Films with (001) faces: density of states near the Fermi level and maximum atomic spin moment

Here are 9 films with (001) faces with their density of states near the Fermi level and maximum atomic spin moment. The values come from r2SCAN calculations run in VASP 6.6.1. All structures come from an earlier relaxation with PBEsol.

```
crystal	crystal structure	film	DOS within 0.2 eV of the Fermi level (states/eV per atom)	max. spin moment of an atom (μB)
V4GaS8(001)	F-43m	14.4 Å	0.13	1.45
FeNi2(001)	P2/m	12.1 Å	0.83	3.12
Ti3O5(001)	Cmcm	9.9 Å	0.34	0.45
FeB4(001)	Pnnm	6.0 Å	0.19	1.11
CoRh(001)	C2/m	12.9 Å	0.96	2.17
Fe(001)	fcc	10.2 Å	0.82	2.92
FeB(001)	–	8 Å, Fe at the surface	0.44	2.45
Fe2As(001)	P4/nmm	11.6 Å	0.65	2.75
FeNi(001)	C2/m	8.5 Å	0.67	3.10
```

The largest maximum atomic spin moment belongs to FeNi2(001) (3.12 μB), the smallest to Ti3O5(001) (0.45 μB). Maximum atomic spin moment and density of states near the Fermi level tend to move together here. The crystals with a larger maximum atomic spin moment mostly show a higher density of states near the Fermi level. FeNi(001) and CoRh(001) go against this. FeNi(001) has the larger maximum atomic spin moment of the two (3.10 μB against 2.17 μB), yet its density of states near the Fermi level is lower: 0.67 states/eV per atom against 0.96 states/eV per atom. The 6 crystals that contain iron have a mean maximum atomic spin moment of 2.58 μB, the others one of 1.36 μB.